## Comparison of net spin moment per atom outside the frozen 4f shells and volume per atom across crystals of four elements

Calculations with PBE in VASP were carried out for 11 crystals of four elements, and the resulting net spin moment per atom outside the frozen 4f shells and volume per atom are tabulated below. No calculation is needed for the mean atomic mass, which is determined by the formula of each crystal.

| crystal | net moment per atom, without frozen 4f (μB) | volume per atom (Å³) | mean atomic mass (u) |
|---|---|---|---|
| Nd7In6Ni5Ge3 (P-6) | 0.0 | 22.39 | 105 |
| Nd6Mn4PdPt12 (I4/mmm) | 0.0 | 19.97 | 154 |
| Tb3Mn4Si2Ge2 (Immm) | 1.0 | 18.42 | 82 |
| Nd2Sc2Mn4Ge7 (Fmm2) | 0.3 | 17.69 | 74 |
| ErMn3Fe3Sn6 (P6mm) | 1.0 | 17.66 | 93 |
| LaPrGaNi5 (Cmcm) | 0.0 | 17.27 | 80 |
| Tm2Hf2Mn4Si7 (I4/mmm) | 0.4 | 15.16 | 74 |
| Tb2Mn3Cu9P7 (Pm) | 0.2 | 14.18 | 61 |
| HoNi3Rh3Si4 (P-6m2) | 0.0 | 13.71 | 69 |
| Tb2V5Co6Ni6 (R-3m) | 0.0 | 13.15 | 67 |
| Tb2Mn14Ga3C2 (P-1) | 0.0 | 13.10 | 63 |

At one end of the range lies Nd7In6Ni5Ge3, whose volume per atom of 22.39 Å³ is the largest in the table. At the other end lies Tb2Mn14Ga3C2, with 13.10 Å³. If the crystals are compared pairwise, the one with the larger volume per atom mostly also has the higher mean atomic mass. An exception to this is found in Tb2Mn3Cu9P7 and Tb2V5Co6Ni6. The volume per atom of Tb2Mn3Cu9P7 is larger (14.18 Å³ against 13.15 Å³), yet its mean atomic mass is lower, at 61 u compared with 67 u. The table may be divided into the 3 crystals that contain neodymium and the others. The mean volume per atom is 20.02 Å³ in the first group and 15.33 Å³ in the second.